### Computed density and mean nearest-neighbour distance of crystals of space group Pm

Calculated density and mean nearest-neighbour distance are given here for 14 crystals of space group Pm. The method is PBEsol, and the program is SIESTA. The column of mean atomic mass needs no calculation. The formula fixes it.

| crystal | mean atomic mass (u) | density (g/cm³) | mean nearest-neighbour distance (Å) |
|---|---|---|---|
| In2CuAgPd4 | 103 | 10.910 | 2.737 |
| SiGe3Sn4 | 90 | 5.226 | 2.573 |
| Ni2Pt2Si3Ge | 83 | 9.970 | 2.356 |
| Ta4Nb2CN5 | 83 | 12.076 | 2.080 |
| In2Ni4CuAg | 79 | 9.761 | 2.546 |
| ZrTa2NiSi4 | 78 | 8.469 | 2.415 |
| NbWCN | 76 | 10.969 | 2.041 |
| Zr3HfSi4 | 71 | 6.811 | 2.588 |
| Zr2HfNiSi4 | 66 | 6.837 | 2.487 |
| TaNb5S4O4 | 60 | 6.086 | 2.225 |
| Hf2WSiO8 | 58 | 8.794 | 1.926 |
| YGaIn2N4 | 56 | 6.090 | 2.080 |
| MgZnCd2O4 | 47 | 5.729 | 2.027 |
| FeCoNi2B4 | 34 | 7.389 | 1.954 |

- Where the mean nearest-neighbour distance is larger, the mean atomic mass is usually higher too.
- One exception is Zr3HfSi4. Its mean nearest-neighbour distance of 2.588 Å exceeds the 2.356 Å of Ni2Pt2Si3Ge. Its mean atomic mass, 71 u, is nevertheless lower than the 83 u of Ni2Pt2Si3Ge.
- Another departure from the tendency involves Zr2HfNiSi4 and Ta4Nb2CN5. Of the two, Zr2HfNiSi4 has the larger mean nearest-neighbour distance (2.487 Å versus 2.080 Å). Its mean atomic mass is lower, however, with 66 u versus 83 u for Ta4Nb2CN5.
- For NbWCN the mean nearest-neighbour distance is 2.041 Å, close to the 2.027 Å of MgZnCd2O4. The mean atomic mass of NbWCN, 76 u, differs clearly from the 47 u of MgZnCd2O4.
- The mean nearest-neighbour distance ranges from 1.926 Å for Hf2WSiO8 to 2.737 Å for In2CuAgPd4.